Computed density, minimum direct gap and mean nearest-neighbour distance for a set of crystals that contain strontium

We calculated the density, minimum direct gap and mean nearest-neighbour distance of 9 crystals that contain strontium with AM05 in SIESTA. The results are collected in the table below. The mean atomic mass in the table is not a result of the calculations. It follows directly from the chemical formula.

| crystal | structure | density (g/cm³) | minimum direct gap (eV) | mean atomic mass (u) | mean nearest-neighbour distance (Å) |
|---|---|---|---|---|---|
| SrBr2 | rutile | 3.469 | 4.76 | 82.48 | 3.056 |
| SrLuCuS3 | Cmcm | 5.697 | 1.42 | 70.39 | 2.487 |
| SrSnN2 | P4/nmm | 5.746 | 0.70 | 58.59 | 2.183 |
| Sr2HfSnO6 | I4/m | 6.980 | 3.92 | 56.84 | 2.170 |
| BaSr2Sn3O9 | P4/mmm | 6.461 | 1.28 | 54.18 | 2.220 |
| SrCl2 | fluorite | 3.087 | 5.83 | 52.84 | 3.026 |
| Sr2GaAgO4 | P4/mmm | 5.639 | 1.75 | 52.10 | 2.129 |
| SrZnNF | P4/nmm | 5.466 | 1.44 | 46.50 | 2.280 |
| SrH2 | fluorite | 2.980 | 2.79 | 29.88 | 2.531 |

- In general, the mean nearest-neighbour distance is smaller where the density is higher, although there are exceptions.
- BaSr2Sn3O9 and Sr2GaAgO4 do not follow this tendency. BaSr2Sn3O9 has the higher density (6.461 g/cm³ against 5.639 g/cm³), but its mean nearest-neighbour distance is larger (2.220 Å against 2.129 Å).
- The density is highest for Sr2HfSnO6, at 6.980 g/cm³, and lowest for SrH2, at 2.980 g/cm³.